# Shear modulus and elastic constant C44 of crystals of space group P4/mmm

Below are shear modulus and elastic constant C44 of 13 crystals of space group P4/mmm. The values come from r2SCAN calculations run in the unnamed code.

| crystal | shear modulus (GPa) | C44 (GPa) |
|---|---|---|
| TaRhRu2 | 146.6 | 206.9 |
| ScAl2InN4 | 159.3 | 202.2 |
| AlCo2W | 154.3 | 189.5 |
| ScGaN2 | 149.9 | 172.6 |
| NiW | 106.5 | 164.7 |
| Y2Sc5GaN8 | 139.9 | 149.0 |
| TaAlCo2 | 105.7 | 127.3 |
| Al2CuRh | 78.7 | 116.6 |
| TiAlIr2 | 120.0 | 112.0 |
| Sr2HfNbO6 | 94.6 | 72.2 |
| BaCaHf2O6 | 96.6 | 71.2 |
| LaMg7 | 25.6 | 38.8 |
| HfTiGe2 | 47.1 | 24.0 |

Of all entries, TaRhRu2 shows the highest elastic constant C44 (206.9 GPa) and HfTiGe2 the lowest (24.0 GPa). The table shows a tendency for elastic constant C44 to follow shear modulus. Crystals with a higher shear modulus mostly have a higher elastic constant C44. Compare AlCo2W and TaRhRu2: shear modulus is 154.3 GPa and 146.6 GPa, elastic constant C44 is 189.5 GPa and 206.9 GPa. So AlCo2W has the higher shear modulus but the lower elastic constant C44. The 3 crystals that contain hafnium have a mean elastic constant C44 of 55.8 GPa. The others average 148.0 GPa.